The elastic constant C12, elastic constant C13, Young's modulus and volume per atom of 8 crystals of four elements were calculated with UPET at the PET-OMAD-S level and are collected in the table.

| crystal | structure | C12 (GPa) | C13 (GPa) | Young's modulus (GPa) | volume per atom (Å³) |
|---|---|---|---|---|---|
| RbAu3IN | P3m1 | 39 | 12.07 | 18.83 | 28.92 |
| Na2CdSnTe4 | I-42m | 23 | 12.90 | 22.90 | 29.66 |
| Na2InAgP2 | P-4m2 | 20 | 24.15 | 48.00 | 21.02 |
| ZrSiGeC | R3m | 97 | 82.01 | 57.49 | 18.33 |
| Ga2In4Sb3P3 | P3m1 | 36 | 30.01 | 64.65 | 27.81 |
| Zn5Te2SeS2 | I-4m2 | 29 | 48.76 | 72.86 | 23.15 |
| Al2GaSb2As | P3m1 | 35 | 27.58 | 74.56 | 26.79 |
| NaYZnN2 | I4mm | 43 | 44.05 | 108.64 | 14.88 |

Crystals with a larger volume per atom tend to have a lower elastic constant C13. Not every pair fits. Ga2In4Sb3P3 has a volume per atom of 27.81 Å³ and Na2InAgP2 one of 21.02 Å³, yet the elastic constant C13 of Ga2In4Sb3P3 (30.01 GPa) is higher than that of Na2InAgP2 (24.15 GPa). The volume per atom ranges from 14.88 Å³ for NaYZnN2 to 29.66 Å³ for Na2CdSnTe4.